### Debye temperature, elastic constant C11 and Poisson's ratio across crystals that contain barium

This table lists 18 crystals that contain barium. For each one it gives the Debye temperature, elastic constant C11 and Poisson's ratio. All values were calculated with PET-MAD-S 1.6 in UPET.

```
crystal,structure,elastic Debye temperature (K),C11 (GPa),Poisson's ratio
BaAlGe,P-6m2,301,108,0.213
BaHfBiAs,R3m,227,99,0.221
BaAlGa,P-6m2,258,83,0.230
Ba2Cu2AsP,P-6m2,285,110,0.239
BaAsH,R3m,231,61,0.256
Ba3GeSe4,Pm-3m,227,100,0.267
BaMoO3,cubic perovskite,499,290,0.271
Ba2HfSe4,I4/mmm,220,100,0.277
BaAs,P-6m2,193,70,0.279
Ba2MgWS6,Fm-3m,307,117,0.283
BaScGeF,P4/nmm,256,93,0.288
Ba2TaBiO6,Fm-3m,368,272,0.297
BaHfZn2,P4/mmm,207,75,0.304
BaClF,P4/nmm,243,77,0.308
BaCl2,fluorite,196,53,0.323
BaPt2,cubic Laves,205,149,0.340
BaSb2,P6/mmm,144,69,0.349
BaPtSn,P2_13,154,80,0.370
```

Now compare the Debye temperature with the elastic constant C11. A higher Debye temperature mostly comes with a higher elastic constant C11. But look at BaAlGa and BaPt2. BaAlGa has the higher Debye temperature, 258 K against 205 K. Yet its elastic constant C11 is lower: 83 GPa against 149 GPa. The elastic constant C11 runs from 53 GPa for BaCl2 up to 290 GPa for BaMoO3.